Here we compare 13 point defects in crystals that contain titanium by their maximum shift of a host atom, density of states near the Fermi level and defect formation energy. All values come from calculations with PBE in the unnamed plane-wave code.

```
crystal     crystal structure                                             defect  max. shift of a host atom (Å)  DOS within 0.4 eV of the Fermi level (states/eV per atom)  defect formation energy (eV)
TiCuW                    P3m1                 Cu-on-W antisite, cell of 27 atoms                           0.14                                                        1.1                          -0.4
TiVCo2Si2              Pmn2_1                 Ti-on-V antisite, cell of 24 atoms                           0.05                                                        0.8                          -0.7
Ti2SiGe                  C2/m                       Ge vacancy, cell of 31 atoms                           0.15                                                        0.7                           2.0
Ti2TaVSi4                Pmm2                 Ta-on-V antisite, cell of 32 atoms                           0.14                                                        0.6                           0.0
TiW7                     P2/m   Ti-on-W antisite (site 2 of 4), cell of 32 atoms                           0.02                                                        0.5                           0.0
TiNbGe4                  Amm2                   C interstitial, cell of 31 atoms                           0.23                                                        0.5                           2.6
TiB                      Pnma                   O interstitial, cell of 33 atoms                           0.40                                                        0.5                          -2.3
TiNb3N4                 P-6m2         Nb vacancy (site 1 of 2), cell of 31 atoms                           0.15                                                        0.4                           3.7
Ti2AlC               P6_3/mmc                Al-on-Ti antisite, cell of 32 atoms                           0.03                                                        0.4                           1.8
Zr2Ti3N5                 R-3m  Zr-on-Ti antisite (site 1 of 2), cell of 40 atoms                           0.07                                                        0.4                           0.1
Ti2CoNiSi8               Cmmm                  Ni interstitial, cell of 25 atoms                           0.09                                                        0.4                          -0.3
ZrTi2N3                I4/mmm                       Ti vacancy, cell of 29 atoms                           0.16                                                        0.3                           2.5
TiTaSi4                  F222                Ta-on-Ti antisite, cell of 36 atoms                           0.04                                                        0.3                           0.5
```

In this table, the defect formation energy and the maximum shift of a host atom show no clear relation. The maximum shift of a host atom ranges from 0.02 Å for the Ti-on-W antisite in TiW7 to 0.40 Å for the O interstitial in TiB.